# Density and volume per atom of crystals of space group Cmcm that contain tungsten

I run SevenNet-0 calculations in SevenNet for 7 crystals of space group Cmcm that contain tungsten, and the table shows the resulting density and volume per atom. Unlike the other columns, the mean atomic mass follows directly from the formula.

```
crystal	mean atomic mass (u)	density (g/cm³)	volume per atom (Å³)
Cr2WB3	53.38	9.67	9.17
TiWB3	52.83	9.21	9.52
Ni2W	100.41	13.44	12.41
MgWO4	45.36	5.38	14.01
Rh2W	129.89	14.76	14.61
Ir2W	189.43	21.14	14.88
Pt2W	191.33	20.40	15.58
```

The volume per atom is largest for Pt2W, at 15.58 Å³, and smallest for Cr2WB3, at 9.17 Å³. Crystals with a higher mean atomic mass mostly have a larger volume per atom as well, though not without exception. Compare Cr2WB3 with MgWO4. The mean atomic mass is 53.38 u for Cr2WB3 and 45.36 u for MgWO4. The volume per atom is 9.17 Å³ and 14.01 Å³. So Cr2WB3 has the higher mean atomic mass and yet the smaller volume per atom.